# Crystals that contain sulfur: minimum direct gap and refractive index

Values: minimum direct gap and refractive index of 9 crystals that contain sulfur, obtained from r2SCAN calculations run in the unnamed code. Structures: relaxed with PBEsol before these calculations.

| crystal | minimum direct gap (eV) | long-wavelength refractive index |
|---|---|---|
| MgZnS2 (P-4m2) | 3.3 | 2.130 |
| TaCu3S4 (P-43m) | 2.5 | 2.449 |
| NbCu3S4 (P-43m) | 2.3 | 2.513 |
| ScTlS2 (P6_3/mmc) | 1.9 | 2.869 |
| InBiS3 (R3c) | 1.7 | 3.089 |
| VCu3S4 (P-43m) | 1.6 | 2.652 |
| AgGaS2 (I-42d) | 1.5 | 2.538 |
| Sb4SeS5 (P2_1/m) | 1.4 | 3.658 |
| Bi4SeS5 (P2_1/m) | 1.4 | 3.670 |

At the extremes of refractive index stand Bi4SeS5 with 3.670 and MgZnS2 with 2.130. In most pairs of crystals, the one with the higher refractive index has the smaller minimum direct gap. Compare ScTlS2 and AgGaS2: the refractive index is 2.869 against 2.538, so higher for ScTlS2, but the minimum direct gap of ScTlS2, 1.9 eV, is larger than the 1.5 eV of AgGaS2. NbCu3S4 and AgGaS2 have nearly the same refractive index (2.513, 2.538) but clearly different minimum direct gaps (2.3 eV, 1.5 eV). Going down the group, the refractive index falls throughout: VCu3S4 2.652, NbCu3S4 2.513, TaCu3S4 2.449.